Listed are 15 point defects in crystals that contain tin with their distance to the site's neighbours and density of states near the Fermi level, each calculated with LDA in VASP 6.6.1.

```
crystal	crystal structure	defect	mean distance to neighbours (Å)	DOS within 0.4 eV of the Fermi level (states/eV per atom)
Si2Ge2SnC	Imm2	Ga-doped, cell of 30 atoms	2.1009	0.09
Ge3Sn	Pmn2_1	16.7% B	2.1091	0.21
Ge5Sn	P3m1	Ga-doped, cell of 24 atoms	2.4130	0.11
SnO	P4/nmm	25% Tl	2.4513	0.17
Si3Ge4Sn	R3m	25% As	2.4705	0.25
SiGeSn2	Pmm2	25% As, +0.5% biaxial strain in the (001) plane	2.5880	0.33
Si5Sn3	R3m	16.7% Sb, +1.6% biaxial strain in the (0001) plane	2.6503	0.21
CuSn	NiAs type	6.25% Au	2.7088	0.31
Si3GeSnC3	P3m1	Pb-doped, cell of 32 atoms	2.7170	0.19
AuSn	NiAs type	6.25% Cu	2.7247	0.31
NiAg5Sn2	Pmm2	25% Ge	2.7989	0.32
PtSn2	fluorite	Au-doped, cell of 24 atoms	2.8381	0.38
Zr3Ag3Sn2	P4mm	12.5% Al	2.9346	0.49
YSn3	Cu3Au type	12.5% Hf	3.1927	0.50
In3Ag3Sn2	P3m1	Zn-doped, cell of 32 atoms	3.2275	0.39
```

The distance to the site's neighbours ranges from 2.1009 Å for Ga-doped Si2Ge2SnC to 3.2275 Å for Zn-doped In3Ag3Sn2. Where the distance to the site's neighbours is larger, the density of states near the Fermi level is mostly higher too. A counterexample is Pb-doped Si3GeSnC3, whose distance to the site's neighbours of 2.7170 Å is larger than the 2.4705 Å of Si3Ge4Sn with 25% As, while its density of states near the Fermi level, 0.19 states/eV per atom, is lower than the 0.25 states/eV per atom found for Si3Ge4Sn with 25% As. Averaged over the 6 crystals that contain germanium, the distance to the site's neighbours is 2.3998 Å, against 2.8363 Å for the rest.